# Change in volume per atom and distance to the site's neighbours of point defects in crystals that contain aluminium

We calculate the change in volume per atom and distance to the site's neighbours of 9 point defects in crystals that contain aluminium with r2SCAN in VASP 6.6.1 and collect the values in the table below.

| crystal | crystal structure | defect | change in volume (%) | mean distance to neighbours (Å) |
|---|---|---|---|---|
| GaAlN2 | R-3m | 12.5% Ge | 1.269 | 2.120 |
| LaYAl2O6 | R32 | Cd-doped, cell of 40 atoms | 4.439 | 2.156 |
| Al4SbP3 | Cm | Ge-doped, cell of 32 atoms | 0.075 | 2.473 |
| AlRu | CsCl type | Cr-doped, cell of 32 atoms | -0.354 | 2.540 |
| KNaAl2Ge2 | P4mm | 12.5% Si | -0.537 | 2.555 |
| AlInP2 | P-4m2 | 25% Pb | 2.449 | 2.670 |
| AlGa2Sb3 | Pm | Pb-doped, cell of 24 atoms | 3.487 | 2.912 |
| Nb3Al | Pm-3n | 8.33% Zr | 1.762 | 3.055 |
| YAl2 | cubic Laves | Lu-doped, cell of 24 atoms | -0.663 | 3.273 |

The change in volume per atom and the distance to the site's neighbours show no clear relation in this table. The change in volume per atom ranges from -0.663 % for Lu-doped YAl2 to 4.439 % for Cd-doped LaYAl2O6.